Below are 13 crystals that contain cadmium with their bulk modulus, effective hole mass and effective electron mass. The values come from PBEsol calculations in VASP 6.6.1.

<table>
<tr><th>crystal</th><th>structure</th><th>bulk modulus (GPa)</th><th>hole mass (mₑ)</th><th>electron mass (mₑ)</th></tr>
<tr><td>Na2CdSiS4</td><td>I-42m</td><td>40.91</td><td>1.26</td><td>0.26</td></tr>
<tr><td>CdAg2SiS4</td><td>I-42m</td><td>69.02</td><td>0.88</td><td>0.17</td></tr>
<tr><td>CdSn2Cl6</td><td>P-31m</td><td>38.58</td><td>0.68</td><td>0.37</td></tr>
<tr><td>Mg3Cd3Se5S</td><td>P3m1</td><td>51.26</td><td>0.39</td><td>0.14</td></tr>
<tr><td>AlInCdSe4</td><td>I-4</td><td>33.13</td><td>0.31</td><td>0.14</td></tr>
<tr><td>BeCd2SeS2</td><td>P3m1</td><td>61.54</td><td>0.30</td><td>0.14</td></tr>
<tr><td>Zn2Cd4Se3S3</td><td>P3m1</td><td>59.40</td><td>0.27</td><td>0.09</td></tr>
<tr><td>Cd4HgS5</td><td>R3m</td><td>61.35</td><td>0.20</td><td>0.07</td></tr>
<tr><td>Cd4TeSe2S</td><td>Pm</td><td>50.37</td><td>0.16</td><td>0.06</td></tr>
<tr><td>AlCdSbSe</td><td>R3m</td><td>52.00</td><td>0.15</td><td>0.07</td></tr>
<tr><td>Cd3TeSeS</td><td>Cm</td><td>50.90</td><td>0.14</td><td>0.06</td></tr>
<tr><td>Cd2Ge2AsP3</td><td>C2</td><td>70.11</td><td>0.10</td><td>0.05</td></tr>
<tr><td>AlGa2Cd3As3Se3</td><td>Cm</td><td>60.09</td><td>0.10</td><td>0.04</td></tr>
</table>

Where the effective electron mass is larger, the effective hole mass is mostly larger too. Compare CdSn2Cl6 with Na2CdSiS4: the effective electron mass is 0.37 mₑ and 0.26 mₑ respectively, so CdSn2Cl6 has the larger effective electron mass, yet its effective hole mass is smaller (0.68 mₑ against 1.26 mₑ).